The table lists the elastic constant C12 and shear modulus of 11 crystals that contain indium, which I calculated with r2SCAN in VASP.

```
crystal,structure,C12 (GPa),shear modulus (GPa)
In3AgSb2Te2,P-4m2,24.02,18
In2CuBiSe2,I-4m2,28.04,18
In2SbP,P-4m2,23.82,26
LaIn2Sn,P4/mmm,46.15,27
InAs,wurtzite,42.21,28
Ga2In5As7,R3m,39.34,31
InAs,Pa-3,35.82,31
In2AsN,P-4m2,54.21,32
InCu3,Cu3Au type,118.36,40
Al2InP3,P3m1,53.09,45
ScAlInN3,P3m1,139.67,132
```

Broadly, the elastic constant C12 rises with the shear modulus across the table, though not in every case. InAs (Pa-3) and LaIn2Sn go against this. InAs (Pa-3) has the higher shear modulus of the two (31 GPa against 27 GPa), but its elastic constant C12 of 35.82 GPa is lower than the 46.15 GPa of LaIn2Sn.